Calculated maximum shift of a host atom and maximum gap near the Fermi level for point defects in crystals that contain sulfur

For 11 point defects in crystals that contain sulfur the calculated maximum shift of a host atom and maximum gap near the Fermi level are given below. The calculations used r2SCAN+D3(BJ) and were run in the unnamed code.

```json
[
  {"crystal": "La3SO3", "crystal structure": "R-3", "defect": "S vacancy, cell of 27 atoms", "max. shift of a host atom (Å)": 0.0, "max. gap near the Fermi level (eV)": 2.632},
  {"crystal": "HfSn2SeS5", "crystal structure": "P3m1", "defect": "S-on-Se antisite, cell of 36 atoms", "max. shift of a host atom (Å)": 0.0, "max. gap near the Fermi level (eV)": 1.248},
  {"crystal": "Mo3TeSeS4", "crystal structure": "Cm", "defect": "Se-on-S antisite (site 2 of 4), cell of 27 atoms", "max. shift of a host atom (Å)": 0.0, "max. gap near the Fermi level (eV)": 0.920},
  {"crystal": "LuHS", "crystal structure": "P4/nmm", "defect": "S vacancy, cell of 23 atoms", "max. shift of a host atom (Å)": 0.1, "max. gap near the Fermi level (eV)": 1.000},
  {"crystal": "Al4TeSeS2", "crystal structure": "P3m1", "defect": "S vacancy (site 2 of 2), cell of 71 atoms", "max. shift of a host atom (Å)": 0.2, "max. gap near the Fermi level (eV)": 0.522},
  {"crystal": "Zn2Cd2SeS3", "crystal structure": "R3m", "defect": "S vacancy (next to 4 Cd), cell of 31 atoms", "max. shift of a host atom (Å)": 0.5, "max. gap near the Fermi level (eV)": 1.479},
  {"crystal": "Li2In2SeS3", "crystal structure": "C2", "defect": "Se vacancy, cell of 47 atoms", "max. shift of a host atom (Å)": 0.6, "max. gap near the Fermi level (eV)": 2.594},
  {"crystal": "Hf2SnSe3S3", "crystal structure": "P3m1", "defect": "S vacancy (site 2 of 3), cell of 62 atoms", "max. shift of a host atom (Å)": 0.6, "max. gap near the Fermi level (eV)": 0.598},
  {"crystal": "ZrHfSn4Se4S8", "crystal structure": "Cm", "defect": "S vacancy (site 8 of 8), cell of 35 atoms", "max. shift of a host atom (Å)": 0.7, "max. gap near the Fermi level (eV)": 0.740},
  {"crystal": "MgZnCd2S4", "crystal structure": "P3m1", "defect": "S vacancy (next to 1 Mg and 3 Zn), cell of 31 atoms", "max. shift of a host atom (Å)": 0.8, "max. gap near the Fermi level (eV)": 1.640},
  {"crystal": "RbInS2", "crystal structure": "I4/mcm", "defect": "In interstitial, cell of 33 atoms", "max. shift of a host atom (Å)": 1.4, "max. gap near the Fermi level (eV)": 1.459}
]
```

There is no clear link between maximum gap near the Fermi level and maximum shift of a host atom in this set. The S vacancy in Zn2Cd2SeS3 and the In interstitial in RbInS2 have nearly the same maximum gap near the Fermi level (1.479 eV and 1.459 eV), but their maximum shifts of a host atom differ clearly, 0.5 Å against 1.4 Å.